This table gives ionisation energy, electron affinity and band gap for 8 films with (010) faces, all values calculated with PBEsol in the unnamed plane-wave code.

| crystal | crystal structure | film | ionisation energy (eV) | electron affinity (eV) | band gap (eV) |
|---|---|---|---|---|---|
| Sc2GeTe3Se(010) | Imm2 | 14.5 Å | 4.6 | 4.297 | 0.254 |
| SbPO4(010) | P2_1/m | 18.2 Å | 6.8 | 3.177 | 3.609 |
| YS2(010) | C2/m | 4.3 Å | 5.5 | 3.393 | 2.063 |
| ZnSnAsP(010) | Cc | 8.1 Å | 5.0 | 4.490 | 0.531 |
| Ge2SnTe2Se(010) | Cm | 4.2 Å | 4.5 | 4.006 | 0.496 |
| SrS3(010) | Aea2 | 16.1 Å | 5.0 | 3.835 | 1.154 |
| AlGa3PN3(010) | Cm | 5.0 Å | 5.4 | 4.066 | 1.346 |
| Ga5InP6(010) | Cm | 17.5 Å | 5.3 | 4.377 | 0.928 |

In most cases the band gap is smaller where the electron affinity is larger. ZnSnAsP(010) departs from this: its electron affinity is larger than that of Sc2GeTe3Se(010) (4.490 eV against 4.297 eV), yet its band gap is larger (0.531 eV against 0.254 eV).